# Calculated minimum direct gaps for crystals that contain selenium

Using VASP with mBJ, we computed the minimum direct gaps of 12 crystals that contain selenium. The table summarizes the results. Geometries were relaxed with PBEsol before the runs reported here. The mean atomic mass is not a calculated result but follows from the formula.

| crystal | structure | minimum direct gap (eV) | mean atomic mass (u) |
|---|---|---|---|
| ZnBeTeSe | R3m | 2.68 | 70.24 |
| Mg3TeSe2 | P3m1 | 2.85 | 59.74 |
| MgHg3Se2S2 | Cm | 0.99 | 106.02 |
| RuSe2 | Pnnm | 1.38 | 86.34 |
| Zn2SeS | R3m | 3.03 | 60.45 |
| OsSnSe | Pmn2_1 | 1.06 | 129.30 |
| Ge6TeSe5 | Cm | 0.42 | 79.85 |
| Zn3SeS2 | P3m1 | 3.08 | 56.54 |
| Mg5Zn3Se7S | R3m | 3.05 | 56.41 |
| Zn4Te2SeS | P3m1 | 1.78 | 78.47 |
| ZrSe2 | P4_2/nmc | 0.94 | 83.06 |
| CaCu2SnSe4 | I-42m | 0.94 | 75.22 |

The largest minimum direct gap in the table belongs to Zn3SeS2 (3.08 eV), the smallest to Ge6TeSe5 (0.42 eV). Crystals with a larger minimum direct gap tend to have a lower mean atomic mass.

Compare OsSnSe and Ge6TeSe5: OsSnSe has the larger minimum direct gap, 1.06 eV against 0.42 eV, yet its mean atomic mass of 129.30 u is higher than the 79.85 u found for Ge6TeSe5. The 5 crystals that contain zinc have a mean minimum direct gap of 2.72 eV, the others 1.23 eV.